## Computed formation energy and density of states near the Fermi level of crystals of space group R3m

Listed here are 12 crystals of space group R3m, each with its formation energy and density of states near the Fermi level as calculated in Quantum ESPRESSO 7.5 at the PBEsol level.

| crystal | formation energy (eV/atom) | DOS within 0.2 eV of the Fermi level (states/eV per atom) |
|---|---|---|
| Co2RhRu2 | 0.168 | 1.34 |
| VGaGe2 | 0.140 | 0.72 |
| HfTaC | -0.614 | 0.60 |
| TiTaSiC | -0.645 | 0.57 |
| CdCuS2 | -0.337 | 0.53 |
| Hf2V2N3 | -1.369 | 0.39 |
| ZrHf2Nb2N5 | -1.674 | 0.33 |
| GePb2C2 | 0.865 | 0.20 |
| Si4GeC5 | 0.519 | 0.19 |
| Sc2Hf3C4O | -1.284 | 0.18 |
| B5Sb2N3 | 0.224 | 0.17 |
| In4BSb3As2 | 0.119 | 0.09 |

We could not find any clear connection between the formation energy and the density of states near the Fermi level in these crystals.